**Crystals that contain manganese and their band gap and net spin moment per atom**

VASP calculations with LDA+U supplied the band gap and net spin moment per atom of the 6 crystals that contain manganese tabulated below. The geometries used here come from an earlier relaxation with PBE. The column of mean atomic masses is taken from the formulas and not from the calculations.

| crystal | structure | mean atomic mass (u) | band gap (eV) | net moment per atom (μB) |
|---|---|---|---|---|
| MnCd4Te5 | Imm2 | 114.26 | 0.51 | 0.500 |
| MgMn3Cu2O8 | R-3m | 31.73 | 0.20 | 0.643 |
| Na2MgMn3O8 | R-3m | 25.94 | 1.16 | 0.643 |
| MnFeS2O8 | C2/m | 25.24 | 3.67 | 0.750 |
| MnFeS2O8 | Amm2 | 25.24 | 3.50 | 0.750 |
| MnSO4 | Cmcm | 25.17 | 3.34 | 0.833 |

Between MnCd4Te5, at 0.500 μB, and MnSO4, at 0.833 μB, lie all other net spin moments per atom of the table. The net spin moment per atom and the mean atomic mass mostly move in opposite directions in this table. The 3 crystals that contain sulfur have a mean net spin moment per atom of 0.778 μB. The others average 0.595 μB. Whether each of these crystals can actually be made is not shown by such calculations. Some of them exist only on paper.